# Ionisation energy, electron affinity and surface energy across films with (001) faces

We report ionisation energy, electron affinity and surface energy of 11 films with (001) faces, all computed with LDA using SIESTA.

```
crystal       crystal structure    film  ionisation energy (eV)  electron affinity (eV)  surface energy (J/m²)
NbInO4(001)                P2/c   5.1 Å                   7.036                    4.64                   1.48
SiO2(001)                rutile   6.7 Å                   6.999                    4.70                   3.53
NaCl(001)             rock salt   5.6 Å                   6.784                    1.38                   0.28
ZnF2(001)                rutile   7.8 Å                   7.483                    3.56                   1.20
Sc2AlN3(001)               Cmcm   4.3 Å                   3.600                    2.65                   1.45
TiO2(001)                  C2/m   6.3 Å                   7.031                    4.48                   0.84
SnO2(001)                rutile   4.8 Å                   6.363                    6.11                   2.39
SrWO4(001)               I4_1/a   5.9 Å                   7.030                    2.71                   0.63
Li2TiF6(001)           P4_2/mnm  17.8 Å                   8.259                    3.64                   0.49
TaNO(001)                P2_1/c  10.1 Å                   7.085                    5.40                   2.23
MgO(001)              rock salt  10.5 Å                   5.368                    1.31                   1.27
```

Extremes of electron affinity: SnO2(001) at 6.11 eV and MgO(001) at 1.31 eV. A higher surface energy tends to go with a larger electron affinity. MgO(001) and Li2TiF6(001) run against this trend. The surface energy of MgO(001) is higher (1.27 J/m² against 0.49 J/m²), but its electron affinity is smaller (1.31 eV against 3.64 eV). A mean electron affinity of 4.19 eV holds for the 7 crystals that contain oxygen, compared with 2.81 eV for the others.